Calculations with LDA in FLEUR MaX-R8.1 supplied the effective hole mass and band gap shown here for 7 crystals that contain oxygen. Geometries come from an earlier relaxation with PBEsol.

| crystal | structure | hole mass (mₑ) | band gap (eV) |
|---|---|---|---|
| LuTaO4 | P-4m2 | 1.4 | 1.96 |
| GdGaO3 | cubic perovskite | 0.8 | 1.52 |
| Zr2HfO6 | P-3m1 | 0.7 | 3.33 |
| La2SeO2 | P-3m1 | 1.0 | 2.27 |
| SrLaInO4 | I4mm | 0.7 | 2.81 |
| LiCoO2 | R-3m | 3.9 | 0.91 |
| HfO2 | fluorite | 0.7 | 3.62 |

Among all entries, HfO2 shows the largest band gap (3.62 eV) and LiCoO2 the smallest (0.91 eV). In general, a larger effective hole mass goes with a smaller band gap in this table. Consider LuTaO4 and GdGaO3. Although the effective hole mass of LuTaO4 is larger (1.4 mₑ against 0.8 mₑ), its band gap is larger: 1.96 eV against 1.52 eV.